The table below lists the defect formation energy, maximum gap near the Fermi level and maximum atomic spin moment of 10 point defects in crystals that contain oxygen, all calculated with r2SCAN in GPAW 26.7.0.

| crystal | crystal structure | defect | defect formation energy (eV) | max. gap near the Fermi level (eV) | max. spin moment of an atom (μB) |
|---|---|---|---|---|---|
| HfTiO4 | P2_1 | Hf vacancy, cell of 23 atoms | 15.8 | 1.768 | 0.521 |
| Rb3TaO8 | I-42m | Rb vacancy (12-fold site), cell of 23 atoms | 4.5 | 3.856 | 0.086 |
| Na3BiO4 | P2/c | Na vacancy (site 3 of 3), cell of 31 atoms | 4.5 | 0.753 | 0.311 |
| SrAu2O4 | I4_1/a | Au vacancy, cell of 27 atoms | 4.5 | 1.023 | 0.407 |
| Sc2Si2O7 | C2/m | Sc vacancy, cell of 32 atoms | 15.1 | 4.264 | 0.415 |
| Ba2SrTi3O9 | Amm2 | Ti vacancy (site 2 of 2), cell of 29 atoms | 15.6 | 1.798 | 0.451 |
| ScAl2InO6 | R3 | Al vacancy (site 2 of 2), cell of 39 atoms | 12.9 | 3.327 | 0.364 |
| MgSiO3 | R3c | Si vacancy, cell of 39 atoms | 13.8 | 5.950 | 0.350 |
| MgV2O6 | C2/m | Mg-on-V antisite, cell of 27 atoms | 5.1 | 1.670 | 0.318 |
| AlAgO2 | R-3m | Ag vacancy, cell of 27 atoms | 1.4 | 2.013 | 0.097 |

Of all the crystals listed, the Hf vacancy in HfTiO4 has the largest maximum atomic spin moment (0.521 μB) and the Rb vacancy in Rb3TaO8 the smallest maximum atomic spin moment (0.086 μB). As a rule, though not without exceptions, the maximum atomic spin moment is larger where the defect formation energy is higher. One pair that goes against it is the Si vacancy in MgSiO3 and the Au vacancy in SrAu2O4. Although the Si vacancy in MgSiO3 has the higher defect formation energy, 13.8 eV compared with 4.5 eV, its maximum atomic spin moment of 0.350 μB is smaller than the 0.407 μB of the Au vacancy in SrAu2O4. The energies given are those of neutral defects, where atoms are exchanged with the pure elements.